Table of work function and density of states near the Fermi level for films that contain nitrogen

Below are the work function and density of states near the Fermi level of 8 films that contain nitrogen. All values were calculated with AM05, using SIESTA. The crystal structures had been relaxed with r2SCAN beforehand.

```
crystal           crystal structure    film  work function (eV)  DOS within 0.2 eV of the Fermi level (states/eV per atom)
ScCu2N2Cl(11-20)              P-6m2   9.5 Å               4.492                                                      0.721
HfMoN2(11-20)                 P-6m2   5.4 Å               3.266                                                      0.250
ZrHfN(100)                     Cmmm   3.7 Å               3.234                                                      0.776
Nb3CN2(001)                    Immm  18.8 Å               3.002                                                      0.432
HfTiN(010)                     Cmmm  11.2 Å               2.993                                                      0.837
Hf6CN5(100)                    C2/m  20.3 Å               2.019                                                      0.255
SrCaN(110)                     P2/m   6.3 Å               0.826                                                      0.425
Ba2N(11-20)                    R-3m   7.9 Å               0.255                                                      0.305
```

In this table, the density of states near the Fermi level and the work function show no clear relation. The density of states near the Fermi level is almost equal for Nb3CN2(001) and SrCaN(110), at 0.432 states/eV per atom and 0.425 states/eV per atom. Their work function differs clearly: 3.002 eV against 0.826 eV. The work function ranges from 0.255 eV for Ba2N(11-20) to 4.492 eV for ScCu2N2Cl(11-20).